Calculated values of the effective electron mass and formation energy for 12 crystals of 5 elements are summarized below. The calculations used r2SCAN as implemented in the unnamed plane-wave code.

| crystal | structure | electron mass (mₑ) | formation energy (eV/atom) |
|---|---|---|---|
| Sr4Zr2HfTiO12 | P4/m | 0.8 | −3.558 |
| ZrHfNbVO8 | I-4 | 1.4 | −3.245 |
| RbLiTaNbO6 | R3m | 0.9 | −2.752 |
| SrCaTiPbO6 | I-4 | 0.4 | −2.633 |
| Mg2Zn2SiSnO8 | Imm2 | 0.3 | −2.294 |
| Y2BiSb3Br2O8 | I4mm | 0.3 | −2.186 |
| Cs2Ag2SiGeO6 | C2 | 0.4 | −1.665 |
| Mg2ZnHgTe2S2 | Fmm2 | 0.2 | −0.879 |
| MgCuAgSiSe4 | I-4 | 0.2 | −0.617 |
| AlGaInSb2P | C222_1 | 0.1 | −0.303 |
| SrAl3Ge3Pb2H3 | R3 | 0.2 | −0.109 |
| Ag3Te2C3SN3 | Cm | 0.4 | 0.314 |

The values of the formation energy span a range between Sr4Zr2HfTiO12, at −3.558 eV/atom, and Ag3Te2C3SN3, at 0.314 eV/atom. As a rule, though not without exceptions, the crystals with the larger effective electron masses show the lower formation energies. Ag3Te2C3SN3 runs against this trend. Its effective electron mass is larger than that of Mg2ZnHgTe2S2 (0.4 mₑ against 0.2 mₑ), yet its formation energy is higher (0.314 eV/atom against −0.879 eV/atom). A mean formation energy of −2.619 eV/atom is found for the 7 crystals that contain oxygen, compared with −0.319 eV/atom for the rest.